Calculated heat capacity at 300 K, elastic constant C12 and maximum zone-centre phonon frequency without LO shift of crystals of three elements

The table lists the heat capacity at 300 K, elastic constant C12 and maximum zone-centre phonon frequency without LO shift of 13 crystals of three elements. All values were calculated with PET-OMAD-S in UPET 0.3.1.

| crystal | structure | isobaric heat capacity at 300 K (J/(K·mol of atoms)) | C12 (GPa) | max. phonon at Γ, no LO shift (cm⁻¹) |
|---|---|---|---|---|
| LaAuSb2 | P4/nmm | 25.2 | 52.02 | 148.9 |
| MgTiS3 | R-3 | 22.8 | 58.08 | 351.1 |
| TiPtSn | half-Heusler | 23.8 | 112.83 | 213.7 |
| RbAuTe | P6_3/mmc | 25.1 | 42.44 | 127.6 |
| Co3IrSi4 | R3 | 22.0 | 165.96 | 432.2 |
| Cd2SeS | P-4m2 | 23.7 | 34.46 | 248.4 |
| AlGaNi2 | Heusler | 23.9 | 149.22 | 301.8 |
| KCdBi | P4/nmm | 25.6 | 11.80 | 127.0 |
| Ga2SbP | I-42d | 23.0 | 44.77 | 348.8 |
| Hf2CN | P4/mmm | 19.4 | 178.48 | 564.0 |
| ScGaNi2 | Heusler | 24.1 | 122.07 | 273.7 |
| ScNi2Si2 | I4/mmm | 22.2 | 86.46 | 478.4 |
| LiIn2Rh | Heusler | 23.8 | 87.44 | 334.7 |

- Where the maximum zone-centre phonon frequency without LO shift is higher, the heat capacity at 300 K is mostly lower.
- AlGaNi2 is an exception. Its maximum zone-centre phonon frequency without LO shift is higher than that of Cd2SeS, 301.8 cm⁻¹ against 248.4 cm⁻¹. Yet its heat capacity at 300 K is higher, 23.9 J/(K·mol of atoms) against 23.7 J/(K·mol of atoms).
- ScGaNi2 and TiPtSn form another exception. ScGaNi2 has the higher maximum zone-centre phonon frequency without LO shift, 273.7 cm⁻¹ against 213.7 cm⁻¹. Its heat capacity at 300 K is nonetheless higher, 24.1 J/(K·mol of atoms) against 23.8 J/(K·mol of atoms).
- In maximum zone-centre phonon frequency without LO shift, Hf2CN leads the table with 564.0 cm⁻¹. KCdBi comes last with 127.0 cm⁻¹.